# Distance to the site's neighbours and maximum gap near the Fermi level in point defects in crystals that contain copper from calculations

This table lists the distance to the site's neighbours and maximum gap near the Fermi level of 14 point defects in crystals that contain copper. The values were calculated with PBEsol in VASP.

```
crystal     crystal structure                      defect  mean distance to neighbours (Å)  max. gap near the Fermi level (eV)
Ga2Cu2SeS3                 C2                      25% Pd                           2.3776                                 0.4
KNa4CuSb2                R-3m  Ge-doped, cell of 32 atoms                           2.2825                                 0.5
AlInCu2O4               P-6m2                     4.17% N                           1.9231                                 0.3
Cu2O                    Pn-3m  Pb-doped, cell of 24 atoms                           2.3824                                 0.6
AlGaCu2O4               P-3m1  Si-doped, cell of 32 atoms                           1.8243                                 1.1
Zn2GaCuS4               I-42m  Al-doped, cell of 32 atoms                           2.2691                                 1.4
CdCu2SnTe4              I-42m  Zn-doped, cell of 32 atoms                           2.6507                                 0.4
TaCu3S4                 P-43m                    8.33% Zn                           2.3958                                 1.8
InCuO2                   R-3m  Hg-doped, cell of 28 atoms                           2.3697                                 0.3
LaCuTeO                P4/nmm  Sb-doped, cell of 32 atoms                           2.5662                                 0.9
Cu7AgO4                  P2/m  Cl-doped, cell of 24 atoms                           2.4027                                 0.4
Cu2ZnSnSe4              I-42m  As-doped, cell of 40 atoms                           2.5481                                 0.3
TaCuS3                   Pnma  Nb-doped, cell of 40 atoms                           2.5451                                 0.3
ScIn2Cu3O6              P-3m1  Pb-doped, cell of 36 atoms                           2.2760                                 0.5
```

Zn-doped CdCu2SnTe4 has a distance to the site's neighbours of 2.6507 Å. This is the largest distance to the site's neighbours in the table. Si-doped AlGaCu2O4 has the smallest distance to the site's neighbours, at 1.8243 Å. There is no obvious pattern linking the distance to the site's neighbours to the maximum gap near the Fermi level in these data. Compare TaCu3S4 with 8.33% Zn and Cl-doped Cu7AgO4. Their distance to the site's neighbours is almost the same, 2.3958 Å and 2.4027 Å. Their maximum gap near the Fermi level is not, with 1.8 eV for TaCu3S4 with 8.33% Zn and 0.4 eV for Cl-doped Cu7AgO4. A mean distance to the site's neighbours of 2.1570 Å is found for the 3 crystals that contain gallium. The remaining crystals give a mean of 2.3948 Å.